# Mean nearest-neighbour distance, Poisson's ratio, transverse speed of sound and elastic constant C11 of crystals of space group P4/mmm that contain nitrogen from calculation

Below are 11 crystals of space group P4/mmm that contain nitrogen. For each one, MACE calculations at the MACE-MPA-0 level give the mean nearest-neighbour distance, Poisson's ratio, transverse speed of sound and elastic constant C11 shown.

```
crystal    mean nearest-neighbour distance (Å)  Poisson's ratio  transverse speed of sound (km/s)  C11 (GPa)
Li2PbAsN                                  2.31             0.30                              2.07        111
ZrHf3N4                                   2.25             0.30                              3.25        433
ZrVCN                                     2.20             0.27                              4.78        463
HfGeN2                                    2.25             0.36                              2.30        327
ScAlN2                                    2.17             0.22                              6.13        461
LuInN2                                    2.35             0.22                              3.51        378
ZrNbN2                                    2.26             0.35                              3.53        406
HfTi2NbN4                                 2.14             0.29                              3.88        448
VCrCN                                     2.03             0.28                              4.76        479
HfNbN2                                    2.25             0.36                              2.93        417
ZrRuN2                                    2.19             0.38                              2.93        364
```

The mean nearest-neighbour distance is largest for LuInN2, at 2.35 Å, and smallest for VCrCN, at 2.03 Å. You can see a tendency for the mean nearest-neighbour distance to be smaller where the elastic constant C11 is higher. ZrHf3N4 and ZrRuN2 go against the tendency. The elastic constant C11 of ZrHf3N4 is higher (433 GPa, compared with 364 GPa), and still its mean nearest-neighbour distance is larger: 2.25 Å compared with 2.19 Å.